### Computed electron affinity, ionisation energy and band gap of selected films that contain zinc

The following table summarises the electron affinity, ionisation energy and band gap of 6 films that contain zinc, each calculated with optB86b-vdW as implemented in VASP 6.6.1. The geometries entering these calculations come from a prior relaxation with r2SCAN.

| crystal | crystal structure | film | electron affinity (eV) | ionisation energy (eV) | band gap (eV) |
|---|---|---|---|---|---|
| BaZn2P2(100) | I4/mmm | 7.9 Å | 3.59 | 3.96 | 0.4 |
| ZnTe(110) | zinc blende | 12.8 Å | 3.73 | 5.28 | 1.6 |
| Zn5TeS4(100) | I-4m2 | 7.8 Å | 3.81 | 5.19 | 1.4 |
| ZnS(10-10) | wurtzite | 13.1 Å | 3.88 | 6.09 | 2.2 |
| ZnHgTeSe(11-20) | R3m | 8.6 Å | 4.35 | 5.40 | 1.0 |
| ZnHgS2(11-20) | R3m | 7.9 Å | 4.66 | 6.02 | 1.4 |

Looking down the table, one sees that the electron affinity mostly follows the ionisation energy: crystals with a higher ionisation energy usually have a larger electron affinity. ZnTe(110) is an exception to this trend: its ionisation energy is higher than that of Zn5TeS4(100) (5.28 eV against 5.19 eV), yet its electron affinity is smaller (3.73 eV against 3.81 eV). The electron affinity ranges from 3.59 eV for BaZn2P2(100) to 4.66 eV for ZnHgS2(11-20).